The table below lists the surface energy and mean nearest-neighbour distance of 14 films with (11-20) faces, all calculated with PET-OMAD-S in UPET.

| crystal | crystal structure | film | surface energy (J/m²) | mean nearest-neighbour distance (Å) |
|---|---|---|---|---|
| LiBC(11-20) | P6_3/mmc | 8.2 Å | 2.97 | 1.74 |
| Ti2AlC(11-20) | P6_3/mmc | 4.6 Å | 2.60 | 2.20 |
| Al3InN4(11-20) | P3m1 | 4.8 Å | 1.92 | 1.87 |
| GaAlAs2(11-20) | R3m | 6.0 Å | 0.74 | 2.44 |
| PdTe(11-20) | NiAs type | 10.4 Å | 0.64 | 2.70 |
| GaIn2As3(11-20) | P3m1 | 6.4 Å | 0.55 | 2.54 |
| GaInAs2(11-20) | P3m1 | 6.2 Å | 0.51 | 2.51 |
| RbBa2PCl2(11-20) | P-6m2 | 6.7 Å | 0.43 | 3.06 |
| GaSbP6(11-20) | R3m | 7.3 Å | 0.41 | 2.28 |
| CdSnAs2(11-20) | R-3m | 4.0 Å | 0.39 | 2.53 |
| PdPtSbI(11-20) | P3m1 | 4.2 Å | 0.37 | 2.63 |
| GaInBi2(11-20) | P3m1 | 7.0 Å | 0.29 | 2.77 |
| AlAgTe2(11-20) | R-3m | 4.1 Å | 0.19 | 2.63 |
| CdHg2Te3(11-20) | P3m1 | 9.2 Å | 0.18 | 2.77 |

In most rows, mean nearest-neighbour distance and surface energy pull in opposite directions: a larger mean nearest-neighbour distance usually comes with a lower surface energy. One pair that goes against it is RbBa2PCl2(11-20) and AlAgTe2(11-20). Although RbBa2PCl2(11-20) has the larger mean nearest-neighbour distance, 3.06 Å compared with 2.63 Å, its surface energy of 0.43 J/m² is higher than the 0.19 J/m² of AlAgTe2(11-20). The same holds for PdTe(11-20) compared with GaSbP6(11-20). Although PdTe(11-20) has a larger mean nearest-neighbour distance (2.70 Å versus 2.28 Å), its surface energy of 0.64 J/m² is higher than the value of 0.41 J/m² for GaSbP6(11-20).